### Calculated mean nearest-neighbour distance, formation energy and density for crystals that contain cobalt

For 10 crystals that contain cobalt I calculated the mean nearest-neighbour distance, formation energy and density with LDA, using CP2K 2026.2. The results are in the table. The mean atomic mass did not need a calculation and simply followed from the chemical formula.

| crystal | mean nearest-neighbour distance (Å) | formation energy (eV/atom) | mean atomic mass (u) | density (g/cm³) |
|---|---|---|---|---|
| CoNiSi4 (Pmmn) | 2.273 | -0.49 | 38 | 5.163 |
| CoSi2 (fluorite) | 2.284 | -0.51 | 38 | 5.213 |
| CoCuP4 (P-1) | 2.186 | -0.28 | 41 | 4.894 |
| Co2Ni2AsP3 (Pmm2) | 2.265 | -0.47 | 50 | 6.975 |
| ZnCo3NiCu3 (P-6m2) | 2.438 | 0.07 | 61 | 9.471 |
| GaCo (CsCl type) | 2.441 | -0.31 | 64 | 9.543 |
| CoGe (zinc blende) | 2.223 | 0.56 | 66 | 6.463 |
| CoNi3Ge8 (P4/mmm) | 2.409 | -0.14 | 68 | 7.771 |
| CoSn (P6/mmm) | 2.559 | -0.05 | 89 | 9.224 |
| Co2BiP (P-6m2) | 2.354 | -0.09 | 89 | 10.122 |

There was a general tendency for a higher density to go with a larger mean nearest-neighbour distance. One exception was Co2BiP: its density was higher than that of CoSn (10.122 g/cm³ against 9.224 g/cm³), yet its mean nearest-neighbour distance was smaller (2.354 Å against 2.559 Å). CoSn had the largest mean nearest-neighbour distance in the table (2.559 Å), and CoCuP4 had the smallest mean nearest-neighbour distance (2.186 Å).

Volumes from LDA are usually slightly below measured values, so the densities were probably a bit too high.